### Calculated Fermi velocity and density of states near the Fermi level for crystals that contain palladium

7 crystals that contain palladium. Columns: Fermi velocity and density of states near the Fermi level. Values calculated with PBEsol, run in GPAW. Before the runs, all structures had been relaxed with rev-vdW-DF2.

```
crystal   structure  mean Fermi velocity (×10⁵ m/s)  DOS within 0.2 eV of the Fermi level (states/eV per atom)
Cd2Pd        I4/mmm                            9.49                                                      0.366
PdBi2        I4/mmm                            8.64                                                      0.412
PdSe2     CdI2 type                            5.23                                                      0.425
PdSn2        I4/mmm                            8.40                                                      0.500
PdPb2        I4/mmm                            7.53                                                      0.596
Ti2Pd        I4/mmm                            4.05                                                      0.647
FePdAsCl       Pmm2                            1.98                                                      0.864
```

- Crystals with a higher Fermi velocity mostly have a lower density of states near the Fermi level.
- PdSn2 vs PdSe2: the Fermi velocity of PdSn2 is higher (8.40 ×10⁵ m/s vs 5.23 ×10⁵ m/s), its density of states near the Fermi level higher (0.500 states/eV per atom vs 0.425 states/eV per atom). Contrary to the trend.
- Range of density of states near the Fermi level: from 0.366 states/eV per atom for Cd2Pd to 0.864 states/eV per atom for FePdAsCl.